# Table of lattice parameter a, maximum atomic spin moment and formation energy for crystals of space group P4_322

This table lists the lattice parameter a, maximum atomic spin moment and formation energy of 11 crystals of space group P4_322, calculated with PBE+U in VASP 6.6.1. The mean atomic mass column comes straight from the chemical formula, not from the calculations.

| crystal | a (Å) | mean atomic mass (u) | max. spin moment of an atom (μB) | formation energy (eV/atom) |
|---|---|---|---|---|
| VCd2O4 | 6.491 | 48.54 | 1.02 | -1.850 |
| ZrMn2O4 | 6.406 | 37.87 | 4.58 | -2.798 |
| TaFeCuO4 | 6.165 | 52.05 | 3.74 | -2.088 |
| MnZnNiO4 | 6.058 | 34.72 | 3.14 | -1.609 |
| NaTaNiO4 | 6.237 | 46.66 | 1.80 | -2.463 |
| TaMnTlO4 | 6.852 | 72.04 | 4.63 | -2.293 |
| VAgBiO4 | 6.702 | 61.68 | 1.01 | -1.601 |
| VHgSbO4 | 7.083 | 62.47 | 0.00 | -1.606 |
| NbNiAgO4 | 6.343 | 46.21 | 1.80 | -1.870 |
| NaCoBiO4 | 6.457 | 50.70 | 2.69 | -1.454 |
| TaCrAgO4 | 6.621 | 57.83 | 3.71 | -2.192 |

On the whole, a larger lattice parameter a goes along with a higher mean atomic mass in this table. ZrMn2O4 and TaFeCuO4 go against the trend. With 6.406 Å against 6.165 Å, ZrMn2O4 has the larger lattice parameter a, yet its mean atomic mass of 37.87 u is lower than the 52.05 u of TaFeCuO4.

For the 3 crystals that contain nickel, the mean lattice parameter a comes to 6.213 Å. The remaining crystals average 6.597 Å. Among these, VHgSbO4 has the largest lattice parameter a (7.083 Å) and MnZnNiO4 has the smallest lattice parameter a (6.058 Å).